The table lists the Poisson's ratio, volume per atom and elastic constant C13 of 15 crystals that contain silicon, calculated with PBE in the unnamed plane-wave code. Whether each of these crystals can actually be made is not shown by such calculations. Some are known only on paper.

| crystal | Poisson's ratio | volume per atom (Å³) | C13 (GPa) |
|---|---|---|---|
| Mg2TiSiO6 (R3) | 0.27 | 9.75 | 77.97 |
| Mg2ZrSiO6 (R3) | 0.26 | 10.26 | 65.65 |
| LuNbSi2O8 (I-4m2) | 0.29 | 11.13 | 129.49 |
| Si2PbN4 (I-42d) | 0.29 | 12.06 | 142.57 |
| Zn4SiGeO8 (I-4) | 0.35 | 12.16 | 104.63 |
| VSi2 (P6_222) | 0.17 | 12.77 | 74.52 |
| La2Si3N4O3 (P-42_1m) | 0.27 | 13.19 | 85.90 |
| LiRh2Si2 (P4/mbm) | 0.32 | 13.64 | 94.73 |
| LiY2Si2 (P4/mbm) | 0.22 | 21.41 | 54.83 |
| Si5Sn (P3m1) | 0.23 | 22.76 | 34.07 |
| ZrSiTe (P4/nmm) | 0.15 | 22.91 | 17.64 |
| SrAl2GaSi (P-3m1) | 0.29 | 23.54 | 26.01 |
| BaSc4Si3 (P4/mmm) | 0.24 | 23.84 | 38.31 |
| BaCa4Si3 (P4/mmm) | 0.23 | 30.22 | 20.85 |
| SiSn7 (P3m1) | 0.27 | 34.48 | 19.94 |

Crystals with a larger volume per atom tend to have a lower elastic constant C13. LiRh2Si2 and Mg2ZrSiO6 run counter to this trend. The volume per atom is 13.64 Å³ for LiRh2Si2 and 10.26 Å³ for Mg2ZrSiO6, whereas the elastic constant C13 is 94.73 GPa and 65.65 GPa, so that the elastic constant C13 of LiRh2Si2 is higher despite its larger volume per atom. Si2PbN4 and Mg2TiSiO6 do not follow the tendency either. The volume per atom of Si2PbN4 (12.06 Å³) is larger than that of Mg2TiSiO6 (9.75 Å³), and the elastic constant C13 of Si2PbN4 (142.57 GPa) is nevertheless higher than that of Mg2TiSiO6 (77.97 GPa). The mean elastic constant C13 is 92.73 GPa among the 5 crystals that contain oxygen and 52.35 GPa among the remainder.